**The ionisation energy, electron affinity and band gap of films with (001) faces**

Calculations with LDA in VASP gave the ionisation energy, electron affinity and band gap of 15 films with (001) faces, which are collected in the table below. Before these calculations, the structures had been relaxed using PBE.

\begin{tabular}{lrrrrr}
\hline
crystal & crystal structure & film & ionisation energy (eV) & electron affinity (eV) & band gap (eV) \\
\hline
Sc4InN5(001) & I4/m & 6.8 Å & 4.30 & 3.18 & 1.11 \\
Ge5Sn(001) & C2/m & 10.7 Å, H-capped & 4.69 & 4.29 & 0.41 \\
BaO2(001) & I4/mmm & 6.9 Å & 4.73 & 2.37 & 2.36 \\
AgCl(001) & rock salt & 11.2 Å & 5.92 & 5.05 & 0.87 \\
BiSeCl(001) & Pnma & 7.8 Å & 6.27 & 4.62 & 1.65 \\
Ti3S2O4(001) & – & 9 Å, S at the surface & 6.34 & 5.79 & 0.55 \\
ScGaO3(001) & C2/m & 11.7 Å & 6.95 & 4.58 & 2.36 \\
ZrHfO4(001) & P2\_1/c & 5.4 Å & 7.03 & 3.65 & 3.38 \\
LaNbO4(001) & I4\_1/a & 5.9 Å & 7.13 & 3.08 & 4.05 \\
ScTaO4(001) & P2/c & 5.1 Å & 7.16 & 4.35 & 2.81 \\
Zr3HfO8(001) & Immm & 10.4 Å & 7.25 & 4.71 & 2.54 \\
MgGeO3(001) & C2/m & 11.8 Å & 7.33 & 4.92 & 2.41 \\
ZrO2(001) & P2\_1/c & 8.0 Å & 7.46 & 3.66 & 3.80 \\
WPbO4(001) & I4\_1/a & 12.3 Å & 7.67 & 4.44 & 3.23 \\
ZrSiO4(001) & I4\_1/a & 8.0 Å & 7.73 & 3.74 & 4.00 \\
\hline
\end{tabular}

A higher ionisation energy was usually found in the crystals whose band gap was larger. This tendency did not hold for ZrHfO4(001) and MgGeO3(001). Although ZrHfO4(001) had the larger band gap (3.38 eV against 2.41 eV), its ionisation energy of 7.03 eV was lower than the 7.33 eV of MgGeO3(001). The highest ionisation energy in the table was that of ZrSiO4(001) (7.73 eV), and the lowest was that of Sc4InN5(001) (4.30 eV). For the 11 crystals in the table that contain oxygen, the ionisation energy averaged 6.98 eV. The remaining crystals averaged 5.29 eV.